Density of states near the Fermi level and maximum shift of a host atom across platinum vacancies in crystals that contain sulfur

Here we have 8 platinum vacancies in crystals that contain sulfur, and the table gives their density of states near the Fermi level and maximum shift of a host atom as we calculate them with PBE+D3(BJ) in the unnamed plane-wave code.

\begin{tabular}{lrrrr}
\hline
crystal & crystal structure & defect & DOS within 0.4 eV of the Fermi level (states/eV per atom) & max. shift of a host atom (Å) \\
\hline
Pt3Se4S2 & P3m1 & Pt vacancy (site 2 of 3), cell of 35 atoms & 0.315 & 0.2 \\
PtSeS & P3m1 & Pt vacancy (site 3 of 4), cell of 35 atoms & 0.302 & 0.2 \\
TiPt3Se7S & Pm & Pt vacancy (next to 2 S and 4 Se), cell of 23 atoms & 0.357 & 0.5 \\
TaPt3Se6S2 & Pm & Pt vacancy (next to 2 S and 4 Se), cell of 35 atoms & 0.347 & 0.2 \\
Pt3SnSe7S & Pm & Pt vacancy (next to 2 S and 4 Se), cell of 23 atoms & 0.333 & 0.5 \\
PtTeS & P-3m1 & Pt vacancy (next to 6 Te), cell of 23 atoms & 0.322 & 0.5 \\
TiPtS4 & P-3m1 & Pt vacancy, cell of 23 atoms & 0.391 & 0.6 \\
Pt2Se3S & P-3m1 & Pt vacancy (site 1 of 3), cell of 35 atoms & 0.305 & 0.1 \\
\hline
\end{tabular}

Density of states near the Fermi level and maximum shift of a host atom tend to move together here: a higher density of states near the Fermi level usually comes with a larger maximum shift of a host atom. Compare the Pt vacancy in TaPt3Se6S2 with the Pt vacancy in PtTeS. With 0.347 states/eV per atom against 0.322 states/eV per atom, the Pt vacancy in TaPt3Se6S2 has the higher density of states near the Fermi level, yet its maximum shift of a host atom of 0.2 Å comes out smaller than the 0.5 Å we find for the Pt vacancy in PtTeS. If we scan the density of states near the Fermi level column, the Pt vacancy in TiPtS4 comes out on top and the Pt vacancy in PtSeS ends up at the bottom.